### Table: volume per atom and density of states near the Fermi level of crystals of two elements

For 14 crystals of two elements, the volume per atom and density of states near the Fermi level were calculated with revPBE using SIESTA, and the results are collected in the table below.

```
crystal,structure,volume per atom (Å³),DOS within 0.2 eV of the Fermi level (states/eV per atom)
WMo2,Fmmm,16.13,0.6
NbRh3,Cu3Au type,14.95,0.6
ZnCu,CsCl type,13.09,0.2
Mg2Zn,P-6m2,20.05,0.4
Al3Ni2,P-3m1,14.11,0.3
SiC,Imm2,10.89,0.3
WSi2,I4/mmm,13.79,0.1
Nb3Sn,Pm-3n,19.19,1.5
Hf2N,rutile,15.82,0.4
Ta2Nb,CdI2 type,19.09,1.3
LiMg,P4/mmm,20.82,0.4
LaHg,CsCl type,29.81,1.4
LaPb3,Cu3Au type,32.43,0.7
Ti2W3,I4/mmm,16.66,1.2
```

Of the crystals in the table, LaPb3 has the largest volume per atom (32.43 Å³) and SiC the smallest volume per atom (10.89 Å³). If the crystals are compared in pairs, the one with the higher density of states near the Fermi level usually also has the larger volume per atom.

The trend does not hold everywhere. Compare Nb3Sn and LaPb3, with a density of states near the Fermi level of 1.5 states/eV per atom and 0.7 states/eV per atom respectively. Although Nb3Sn has the higher density of states near the Fermi level, its volume per atom of 19.19 Å³ is smaller than the 32.43 Å³ found for LaPb3. Comparing Ti2W3 with LiMg gives another counter-example: the density of states near the Fermi level of Ti2W3 is 1.2 states/eV per atom and that of LiMg is 0.4 states/eV per atom, so Ti2W3 has the higher density of states near the Fermi level, but its volume per atom is smaller, at 16.66 Å³ against 20.82 Å³.